# Band gap and ionisation energy across a set of films that contain oxygen

The table below lists the calculated band gap and ionisation energy of 6 films that contain oxygen, obtained with PBEsol in Quantum ESPRESSO 7.5. The structures used here come from a prior relaxation with LDA.

```
crystal        crystal structure    film  band gap (eV)  ionisation energy (eV)
GeO2(0001)                P3_121   9.4 Å          3.063                   8.092
HfSnO4(100)                 Cmmm  13.4 Å          1.574                   7.504
CaZrO3(11-20)               P3m1   5.3 Å          3.496                   5.106
Ta2O5(010)                  Cmmm  12.9 Å          0.954                   5.617
SiO2(110)                 C222_1  12.9 Å          2.383                   6.826
TiO2(110)               I4_1/amd   6.6 Å          2.242                   6.474
```

For these crystals, the ionisation energy and the band gap appear to vary independently of each other.